The table lists the maximum atomic spin moment and maximum gap near the Fermi level of 6 hydrogen interstitials in crystals that contain oxygen, calculated with PBE in GPAW 26.7.0. The calculations use geometries relaxed earlier with PBEsol.

```
crystal,crystal structure,defect,max. spin moment of an atom (μB),max. gap near the Fermi level (eV)
WMoPb2O8,I-4,"H interstitial, cell of 25 atoms",0.74,1.84
Hf3TiO8,I-42m,"H interstitial, cell of 25 atoms",0.47,3.36
SiO2,P1,"H interstitial, cell of 25 atoms",0.26,4.74
Al2O3,R-3c,"H interstitial, cell of 41 atoms",0.24,2.48
MgH4C4O4,C2,"H interstitial, cell of 27 atoms",0.23,3.66
Y2TeO6,R-3,"H interstitial, cell of 37 atoms",0.22,1.90
```

Of the crystals in the table, the H interstitial in SiO2 has the largest maximum gap near the Fermi level, at 4.74 eV, and the H interstitial in WMoPb2O8 has the smallest maximum gap near the Fermi level, at 1.84 eV. Knowing the maximum gap near the Fermi level of a crystal here says little about its maximum atomic spin moment.